## Crystals that contain magnesium: minimum direct gaps

The following values of the minimum direct gaps refer to 11 crystals that contain magnesium and were obtained from rev-vdW-DF2 calculations performed with CP2K 2026.2. Relaxation of the crystal structures had been carried out beforehand with r2SCAN. While the other quantities are calculated, the mean atomic mass is fixed by the chemical formula.

```
crystal            minimum direct gap (eV)  mean atomic mass (u)
Mg2SiH2O5 (Imm2)                      4.59                    16
MgSO4 (Cmcm)                          5.81                    20
MgSiN2 (Pna2_1)                       4.58                    20
NaMgF3 (Pnma)                         7.16                    21
Mg4TiSiO8 (P3m1)                      4.57                    22
Mg4SiGeO8 (P3m1)                      4.00                    23
MgSc4ZnO8 (F-43m)                     3.52                    28
MgZnO2 (C2/m)                         1.95                    30
Mg4ZrSnO8 (P2/m)                      3.57                    31
MgZnSeS (P3m1)                        1.77                    50
MgCd2HgS4 (I-42m)                     1.07                    72
```

For most pairs of crystals in the table, the one with the higher mean atomic mass has the smaller minimum direct gap. One departure from this pattern concerns NaMgF3 and Mg2SiH2O5. The mean atomic mass of NaMgF3 is higher (21 u against 16 u), while its minimum direct gap is larger (7.16 eV against 4.59 eV). The 3 crystals that contain zinc have a mean minimum direct gap of 2.41 eV, against 4.42 eV for the remaining entries. At the upper end of the minimum direct gap values stands NaMgF3, with 7.16 eV. At the lower end stands MgCd2HgS4, with 1.07 eV. It should be kept in mind that calculations of this type say nothing about whether all of these crystals can be made. Some exist only on paper.